This page collects 9 point defects in crystals that contain hafnium together with their distance to the site's neighbours and change in volume per atom, which we calculated with PET-MAD-S 1.6+D3(BJ) using UPET.

| crystal | crystal structure | defect | mean distance to neighbours (Å) | change in volume (%) |
|---|---|---|---|---|
| HfS2 | CdI2 type | 16.7% N, +3% biaxial strain in the (0001) plane | 2.0687 | −5.40 |
| HfNCl | R-3m | O-doped, +1.6% biaxial strain in the (0001) plane, cell of 24 atoms | 2.1804 | −0.25 |
| HfSnS4 | P2/m | Nb-doped, +1.5% biaxial strain in the (100) plane, cell of 24 atoms | 2.4857 | −0.69 |
| HfSe2 | CdI2 type | As-doped, −1% biaxial strain in the (0001) plane, cell of 27 atoms | 2.6023 | −0.47 |
| HfSn3SeS7 | Pm | In-doped, cell of 24 atoms | 2.6295 | −0.60 |
| HfSnSeS3 | P3m1 | As-doped, cell of 24 atoms | 2.6511 | −1.33 |
| HfSeS | P-3m1 | Sb-doped, cell of 24 atoms | 2.7256 | 1.28 |
| Zr2HfSe6 | C2/m | Bi-doped, cell of 36 atoms | 2.8615 | 1.40 |
| Hf3SeS5 | P3m1 | 5% Bi | 3.0257 | 1.57 |

The change in volume per atom ranges from −5.40 % for HfS2 with 16.7% N up to 1.57 % for Hf3SeS5 with 5% Bi. As a rule of thumb for this table, a larger distance to the site's neighbours goes along with a larger change in volume per atom, though not in every case. As-doped HfSnSeS3 and O-doped HfNCl break the pattern: As-doped HfSnSeS3 has the larger distance to the site's neighbours of the two (2.6511 Å versus 2.1804 Å), and still its change in volume per atom (−1.33 %) is smaller than that of O-doped HfNCl (−0.25 %). Averaged over the 6 crystals that contain selenium, the change in volume per atom is 0.31 %, compared with −2.11 % for the rest.